Defect formation energy and density of states near the Fermi level in point defects in crystals that contain titanium, computed values

The table lists defect formation energy and density of states near the Fermi level for 13 point defects in crystals that contain titanium, all calculated at the PBEsol level with Quantum ESPRESSO 7.5.

\begin{tabular}{lrrrr}
\hline
crystal & crystal structure & defect & defect formation energy (eV) & DOS within 0.4 eV of the Fermi level (states/eV per atom) \\
\hline
TiPd2WSi4 & P4/mmm & Pd-on-W antisite, cell of 32 atoms & -0.273 & 0.490 \\
ZrHfTiN3 & P3m1 & Zr-on-Ti antisite, cell of 24 atoms & 0.066 & 0.331 \\
TiTaAl3Co3 & P-4m2 & Ti-on-Al antisite (next to 4 Al, 4 Co and 4 Ta), cell of 32 atoms & 0.278 & 0.995 \\
ZrTiN2 & R-3m & O interstitial, cell of 29 atoms & 0.630 & 0.338 \\
Ti3CN2 & Immm & C vacancy, cell of 29 atoms & 0.854 & 0.350 \\
Ti3TaSi4 & Pmmm & Ta-on-Si antisite (site 1 of 2), cell of 32 atoms & 1.110 & 0.634 \\
Ti4Al3Ga & Cmmm & Al vacancy (next to 3 Al, 1 Ga and 8 Ti), cell of 31 atoms & 2.775 & 0.884 \\
HfTi3N4 & Cmmm & N vacancy (next to 1 Hf and 5 Ti), cell of 31 atoms & 2.944 & 0.397 \\
TiNbCo4 & F-43m & Ti vacancy, cell of 23 atoms & 2.972 & 1.410 \\
Sr2TiTaO6 & P4/mmm & Sr vacancy, cell of 29 atoms & 2.982 & 0.132 \\
Ti3AlN4 & P-43m & N vacancy, cell of 31 atoms & 3.792 & 0.564 \\
HfTi3CN3 & R3m & Hf vacancy, +4.5\% biaxial strain in the (0001) plane, cell of 31 atoms & 3.963 & 0.318 \\
TiIrO4 & Cmmm & Ir-on-Ti antisite, cell of 24 atoms & 6.436 & 0.374 \\
\hline
\end{tabular}

The defect formation energy ranges from -0.273 eV for the Pd-on-W antisite in TiPd2WSi4 to 6.436 eV for the Ir-on-Ti antisite in TiIrO4. No clear relation between density of states near the Fermi level and defect formation energy shows up in this table.

For these neutral defects, energies are taken with atoms exchanged with the pure elements.